Notes on maximum atomic spin moment and maximum gap near the Fermi level of point defects in crystals that contain niobium

The table below lists the maximum atomic spin moment and maximum gap near the Fermi level of 10 point defects in crystals that contain niobium, which I calculated with PBE in CP2K 2026.2.

```
crystal	crystal structure	defect	max. spin moment of an atom (μB)	max. gap near the Fermi level (eV)
Li16Nb2N8O	R-3	C-doped, cell of 27 atoms	0.6	2.882
NaLiNb2O6	R3	Nb-on-Li antisite, cell of 40 atoms	0.0	2.281
SrZrNb2O8	C2	Zr interstitial, cell of 25 atoms	0.7	2.272
Y2TaNbO8	C2	Nb interstitial, cell of 25 atoms	0.5	2.147
YNbO4	P2_1	Cu interstitial, cell of 25 atoms	0.4	1.656
Li2NbBiO6	R3	Bi interstitial, cell of 41 atoms	0.2	1.583
Nb2O5	Pbam	N-doped, cell of 28 atoms	0.8	1.386
NaNbO3	R3c	8.33% N	0.8	1.190
NbVO5	Cc	5% N	0.8	0.740
NbFeO4	Cmmm	Fe-on-Nb antisite, cell of 36 atoms	4.1	0.346
```

C-doped Li16Nb2N8O has the largest maximum gap near the Fermi level in the table, 2.882 eV, and the Fe-on-Nb antisite in NbFeO4 has the smallest maximum gap near the Fermi level, 0.346 eV. Sorting by maximum gap near the Fermi level roughly reverses the order by maximum atomic spin moment, since larger maximum gaps near the Fermi level tend to come with smaller maximum atomic spin moments.

An exception is C-doped Li16Nb2N8O: its maximum gap near the Fermi level is larger than that of the Bi interstitial in Li2NbBiO6 (2.882 eV against 1.583 eV), yet its maximum atomic spin moment is larger (0.6 μB against 0.2 μB). Mean maximum gap near the Fermi level: 2.249 eV for the 3 crystals that contain lithium, 1.391 eV for the others.